Here we compare 8 crystals that contain hafnium. For each one the table gives the mean nearest-neighbour distance, minimum optical phonon frequency and maximum zone-centre phonon frequency without LO shift. The values come from rev-vdW-DF2 calculations in VASP.

```
crystal               mean nearest-neighbour distance (Å)  min. optical phonon at Γ (cm⁻¹)  max. phonon at Γ, no LO shift (cm⁻¹)
HfGeO4 (P-4m2)                                     1.9508                           −55.23                                725.13
HfTiS4 (P-3m1)                                     2.4855                            32.77                                350.24
HfTiS4 (P3m1)                                      2.4855                           −95.51                                346.96
HfSeS (P3m1)                                       2.5860                           106.63                                299.22
HfSnSe4 (P-3m1)                                    2.7064                            23.26                                252.61
HfSe2 (P6_3/mmc)                                   2.6939                            17.11                                227.45
HfTaTe4 (P2/m)                                     2.8269                            69.78                                191.11
Hf2Pd (antifluorite)                               2.7688                           133.99                                150.20
```

At the top of the mean nearest-neighbour distance scale stands HfTaTe4, with 2.8269 Å. At the bottom stands HfGeO4, with 1.9508 Å. As a rule, a larger mean nearest-neighbour distance comes with a lower maximum zone-centre phonon frequency without LO shift. The rule is a tendency, not a law. An exception is HfSnSe4 against HfSe2. Its mean nearest-neighbour distance is larger (2.7064 Å against 2.6939 Å), yet its maximum zone-centre phonon frequency without LO shift is higher (252.61 cm⁻¹ against 227.45 cm⁻¹).

A negative entry here does not describe a real negative frequency. It represents an imaginary frequency. When one appears, the structure is not stable in this form.